The table lists the electron affinity and minimum direct gap of 9 films with (11-20) faces, calculated with PBE+D3(BJ) in SIESTA. Structural relaxation preceded these calculations and was carried out with PBEsol.

| crystal | crystal structure | film | electron affinity (eV) | minimum direct gap (eV) |
|---|---|---|---|---|
| Na3I2Br(11-20) | P-6m2 | 8.6 Å | 2.1 | 3.90 |
| Be2CdHgS4(11-20) | P3m1 | 3.7 Å | 3.3 | 2.71 |
| LiAlO2(11-20) | R-3m | 5.6 Å | 2.4 | 3.55 |
| GaInSb2(11-20) | P3m1 | 8.9 Å | 3.6 | 1.26 |
| Cs2SnF6(11-20) | P-3m1 | 6.3 Å | 1.9 | 5.52 |
| GaN(11-20) | R-3m | 6.3 Å | 3.5 | 0.66 |
| In2AsP(11-20) | R3m | 10.6 Å | 3.9 | 1.04 |
| Ga2InP3(11-20) | P3m1 | 5.9 Å | 4.7 | 0.72 |
| Mg3ZnSe4(11-20) | R-3m | 7.6 Å | 3.6 | 1.36 |

The electron affinity is mostly smaller where the minimum direct gap is larger, though not in every case. The tendency does not hold for In2AsP(11-20) and GaN(11-20). Although In2AsP(11-20) has the larger minimum direct gap, 1.04 eV compared with 0.66 eV, its electron affinity of 3.9 eV is larger than the 3.5 eV of GaN(11-20).